## Table of mean nearest-neighbour distance and formation energy for crystals that contain germanium

Here we look at 10 crystals that contain germanium. Their mean nearest-neighbour distance and formation energy were calculated in GPAW 26.7.0 with PBE+D3(BJ), and the table below shows the results. The mean atomic mass is included for comparison. It follows from the formula rather than from any calculation.

```
crystal         structure  mean nearest-neighbour distance (Å)  formation energy (eV/atom)  mean atomic mass (u)
GeC           zinc blende                                 1.99                      0.3461                  42.3
SiGeSe2S2          P2_1/m                                 2.39                     −0.3760                  53.8
Ge3SeS5              P3m1                                 2.44                     −0.3295                  50.8
SiGe2SnSe4S4           Pm                                 2.46                     −0.3374                  61.3
Ge4Se3S5             P3m1                                 2.47                     −0.2825                  57.3
HfGeSeS3             P3m1                                 2.51                     −0.9154                  71.0
Ge2Sn2SeS7           P3m1                                 2.52                     −0.4012                  57.2
ZnGeBr6                R3                                 2.52                     −0.8248                  77.2
MgGeBr6                R3                                 2.53                     −1.0895                  72.0
GeSnBi4Te8             Cm                                 3.03                     −0.2079                 146.3
```

Of all the crystals here, GeSnBi4Te8 has the largest mean nearest-neighbour distance (3.03 Å), while GeC has the smallest (1.99 Å). Crystals with a higher mean atomic mass tend to have a larger mean nearest-neighbour distance as well. Contrary to this tendency, SiGe2SnSe4S4 has a higher mean atomic mass than Ge2Sn2SeS7 (61.3 u against 57.2 u), while its mean nearest-neighbour distance is smaller (2.46 Å against 2.52 Å).